## Crystals that contain selenium, minimum direct gaps

The table lists minimum direct gaps for 8 crystals that contain selenium, calculated with MVS in VASP 6.6.1. All crystal structures come from a prior relaxation with r2SCAN+D3(BJ). Mean atomic mass is fixed by the formula and is not a calculated quantity.

| crystal | mean atomic mass (u) | minimum direct gap (eV) |
|---|---|---|
| BeSe (zinc blende) | 44.0 | 6.00 |
| BeSe (wurtzite) | 44.0 | 5.22 |
| BeSe (P-3m1) | 44.0 | 5.18 |
| BeSe (NiAs type) | 44.0 | 3.79 |
| Bi2SeO5 (Aem2) | 72.1 | 3.54 |
| GaInSeS2 (Cmc2_1) | 65.5 | 2.81 |
| Se2C (Pnma) | 56.7 | 2.80 |
| Ga4Te3Se (Pm) | 92.6 | 1.48 |

The table shows a tendency toward a smaller minimum direct gap in crystals with a higher mean atomic mass. Bi2SeO5 and Se2C depart from this. The mean atomic mass of Bi2SeO5 is higher (72.1 u against 56.7 u), but its minimum direct gap is larger (3.54 eV against 2.80 eV).

Of the crystals listed, BeSe (zinc blende) has the largest minimum direct gap and Ga4Te3Se the smallest. Of the crystals listed, 4 contain beryllium. Their mean minimum direct gap is 5.05 eV, against 2.66 eV for the others.